## Computed values for crystals of space group Fm-3m that contain chlorine: lattice parameter a, density and band gap

The table summarizes PBE results from VASP 6.6.1 for the lattice parameter a, density and band gap of 11 crystals of space group Fm-3m that contain chlorine.

```
crystal       a (Å)  density (g/cm³)  band gap (eV)
Tl2WCl6     10.0510              5.3           0.00
Cs2YAuCl6   10.8392              4.0           2.02
Cs2InCuCl6  10.3610              3.9           0.00
Rb2YAuCl6   10.7546              3.6           2.04
Cs2NaLuCl6  10.8258              3.5           5.32
Cs2TeCl6    10.8256              3.2           2.77
K2WCl6       9.9898              3.2           0.00
K2YAuCl6    10.7064              3.1           2.05
Rb2PdCl6    10.1805              3.1           1.29
Na2YAuCl6   10.6369              3.0           1.85
Cs2RbLaCl6  11.8436              2.8           4.87
```

- For the series Na2YAuCl6 1.85 eV, K2YAuCl6 2.05 eV, Rb2YAuCl6 2.04 eV, Cs2YAuCl6 2.02 eV, where only one element changes down a group, the band gap does not move consistently in either direction.
- Broadly, crystals with a larger lattice parameter a also tend to have a larger band gap.
- Not every crystal follows this pattern. Compare Cs2YAuCl6 and Cs2TeCl6, whose lattice parameter a values are 10.8392 Å and 10.8256 Å, respectively. Although the lattice parameter a of Cs2YAuCl6 is larger, its band gap (2.02 eV) is smaller than that of Cs2TeCl6 (2.77 eV).
- The 5 crystals that contain caesium have a mean band gap of 3.00 eV, compared with 1.21 eV for the rest.